This table holds calculated band gap, electron affinity and ionisation energy for 10 sheets that contain sulfur. I ran the calculations in SIESTA at the vdW-DF-cx level. I had relaxed the crystal structures with PBE+D3(BJ) before these calculations.

<table>
<tr><th>crystal</th><th>form</th><th>band gap (eV)</th><th>electron affinity (eV)</th><th>ionisation energy (eV)</th></tr>
<tr><td>WMoS4</td><td>2 layers</td><td>1.2</td><td>4.3</td><td>5.49</td></tr>
<tr><td>In2SeS</td><td>2 layers</td><td>1.2</td><td>4.6</td><td>5.78</td></tr>
<tr><td>WS2</td><td>single layer</td><td>2.0</td><td>3.8</td><td>5.80</td></tr>
<tr><td>InS</td><td>turned 180°, S over a hollow</td><td>1.4</td><td>4.6</td><td>5.96</td></tr>
<tr><td>W2MoS6</td><td>single layer</td><td>1.9</td><td>4.1</td><td>5.97</td></tr>
<tr><td>Ga3SeS2</td><td>single layer</td><td>2.3</td><td>3.7</td><td>6.01</td></tr>
<tr><td>Sn5Se3S7</td><td>single layer</td><td>1.0</td><td>5.3</td><td>6.22</td></tr>
<tr><td>HfS2</td><td>single layer</td><td>1.1</td><td>5.1</td><td>6.29</td></tr>
<tr><td>Ti2Sn3S10</td><td>single layer</td><td>0.9</td><td>5.6</td><td>6.45</td></tr>
<tr><td>SnS2</td><td>2 layers</td><td>1.4</td><td>5.3</td><td>6.79</td></tr>
</table>

The band gap of Ga3SeS2, 2.3 eV, is the largest in the table, and that of Ti2Sn3S10, 0.9 eV, is the smallest. In most pairs of crystals, the one with the larger electron affinity has the smaller band gap. One deviation concerns SnS2 and WMoS4: with 5.3 eV against 4.3 eV, SnS2 has the larger electron affinity, yet its band gap, 1.4 eV, is larger than the 1.2 eV of WMoS4. For the crystals that contain tin, 3 in all, the band gap averages 1.1 eV, while the others average 1.6 eV.